Calculated electron affinity, band gap and ionisation energy for films with (110) faces

The table below lists electron affinity, band gap and ionisation energy for 7 films with (110) faces. These are calculated values, obtained with PBE+D2 using Quantum ESPRESSO 7.5. The atomic positions and cell shapes were taken from a prior PBE relaxation.

| crystal | crystal structure | film | electron affinity (eV) | band gap (eV) | ionisation energy (eV) |
|---|---|---|---|---|---|
| In3SbAs2(110) | – | 13 Å, Sb at the surface | 4.263 | 0.26 | 4.52 |
| In3As2P(110) | – | 13 Å, P at the surface | 4.493 | 0.49 | 4.98 |
| InAs(110) | – | 13 Å, As at the surface | 4.372 | 0.49 | 4.86 |
| In2SbAs(110) | – | 9 Å, As at the surface | 4.153 | 0.56 | 4.72 |
| SiSn(110) | zinc blende | 10.7 Å, H-capped | 3.617 | 0.94 | 4.56 |
| ZrSiO4(110) | F-43m | 11.7 Å | 4.526 | 1.01 | 5.53 |
| Si2N2O(110) | Cmc2_1 | 4.7 Å | 3.438 | 3.33 | 6.77 |

If you compare ionisation energies and band gaps, the crystals with the higher ionisation energies mostly also have the larger band gaps. In3As2P(110) goes against this. Its ionisation energy is higher than that of SiSn(110) (4.98 eV against 4.56 eV), yet its band gap is smaller (0.49 eV against 0.94 eV). If you take only the 4 crystals that contain indium, their mean ionisation energy is 4.77 eV. For the others it is 5.62 eV. Of all the entries, Si2N2O(110) comes out with the highest ionisation energy (6.77 eV) and In3SbAs2(110) with the lowest (4.52 eV).